revPBE calculations performed in SIESTA provide the density of states near the Fermi level and volume per atom of the 11 crystals that contain palladium collected here.

| crystal | structure | DOS within 0.2 eV of the Fermi level (states/eV per atom) | volume per atom (Å³) |
|---|---|---|---|
| Ni3PdSi4 | Pm | 0.29 | 13.2 |
| LiAl2Pd | Heusler | 0.23 | 14.6 |
| PdPt3Si4 | Pm | 0.25 | 15.5 |
| LiY3Cd2Pd2 | R-3m | 0.89 | 24.5 |
| ZnAl2Pd | Heusler | 0.49 | 15.3 |
| Sr2ZnPdSi6 | Cm | 0.25 | 19.6 |
| SrYPd4C4 | F222 | 0.49 | 15.2 |
| LaPd2As2 | I4/mmm | 0.34 | 20.6 |
| CoPdPt2Si2Ge2 | I4mm | 0.23 | 15.0 |
| Al2AgPd | Heusler | 0.21 | 15.8 |
| Ni3Pd2RuSi3 | Amm2 | 0.51 | 12.9 |

No crystal in the table exceeds the volume per atom of LiY3Cd2Pd2 (24.5 Å³), and none falls below that of Ni3Pd2RuSi3 (12.9 Å³). Within this set, the density of states near the Fermi level gives no useful indication of the volume per atom.

These calculations say nothing about whether all of the crystals can be made, and some exist only on paper.